Density and volume per atom across crystals that contain oxygen

We calculate the density and volume per atom of 16 crystals that contain oxygen with PET-OMAD-S, running UPET, and collect the results in this table. The calculations do not produce the mean atomic mass. We compute it from the formula.

```
crystal     structure  density (g/cm³)  mean atomic mass (u)  volume per atom (Å³)
KLiO           I4/mmm            1.761                    21                19.495
SiGeO4          P-6m2            2.409                    27                18.920
KSrCO3F         P-6m2            3.072                    29                15.888
K3TaO8          I-42m            3.940                    36                14.971
Li3NbO4         I-43m            4.011                    22                 9.198
Y2Si2O7        P2_1/c            4.073                    31                12.822
MgZn3O4          Amm2            4.777                    36                12.358
CsIO3             R3m            5.232                    62                19.537
VCu3O4          I-42m            5.635                    38                11.255
SrTiNbSnO6      F-43m            5.921                    44                12.427
CaTi2PbO6        P4mm            6.041                    44                12.068
Sr2TaInO6       Fm-3m            6.935                    57                13.576
SrCaTa2O6        Imm2            7.748                    59                12.551
ZnWO4            P2/c            7.922                    52                10.942
ZrHf3O8         I-42m            9.563                    63                10.921
HgO         rock salt           12.778                   108                14.074
```

A higher mean atomic mass generally goes with a higher density in this table. CsIO3 breaks the pattern relative to CaTi2PbO6. Its mean atomic mass is higher (62 u against 44 u), while its density is lower (5.232 g/cm³ against 6.041 g/cm³). The atoms of CsIO3 occupy 19.537 Å³ each, compared with 12.068 Å³ for CaTi2PbO6. This larger volume per atom outweighs the heavier atoms and makes CsIO3 the less dense of the two. KSrCO3F also breaks the tendency: its mean atomic mass of 29 u is higher than the 22 u of Li3NbO4, yet its density of 3.072 g/cm³ is lower than the 4.011 g/cm³ of Li3NbO4. The heavier atoms of KSrCO3F would raise its density, but each occupies 15.888 Å³, while each atom of Li3NbO4 occupies 9.198 Å³. That difference in volume makes KSrCO3F the less dense crystal. At 12.778 g/cm³, the density of HgO is the highest in the table. KLiO sits at the other end with 1.761 g/cm³. The mean density is 2.924 g/cm³ among the 3 crystals that contain potassium and 6.388 g/cm³ among the others.